## Calculated degree of spin polarisation near the Fermi level and maximum atomic spin moment for crystals of space group Fm-3m

Each row is one of 7 crystals of space group Fm-3m, and the columns give the degree of spin polarisation near the Fermi level and maximum atomic spin moment. The numbers are calculated, using LDA as implemented in VASP 6.6.1.

```
crystal    degree of spin polarisation (%)  max. spin moment of an atom (μB)
Cs2TlNiF6                            100.0                              0.88
ZrCoF6                               100.0                              2.67
Sr2ScRuO6                             10.7                              0.88
Ca2ScRuO6                              5.1                              0.72
Ba2ScRuO6                             25.4                              1.16
La2MnRuO6                             17.6                              2.46
Ti3Al                                  4.0                              0.44
```

The degree of spin polarisation near the Fermi level and the maximum atomic spin moment mostly go up together here. Where the degree of spin polarisation near the Fermi level is higher, the maximum atomic spin moment is usually larger too. Cs2TlNiF6 and La2MnRuO6 go against the trend. Cs2TlNiF6 has the higher degree of spin polarisation near the Fermi level of the two (100.0 % versus 17.6 %), but its maximum atomic spin moment of 0.88 μB is smaller than the 2.46 μB we get for La2MnRuO6. The degree of spin polarisation near the Fermi level increases steadily in Ca2ScRuO6 5.1 %, Sr2ScRuO6 10.7 %, Ba2ScRuO6 25.4 %, where one element steps down its group in the periodic table. The 4 crystals that contain oxygen have a mean degree of spin polarisation near the Fermi level of 14.7 %. For the rest, the mean is 68.0 %.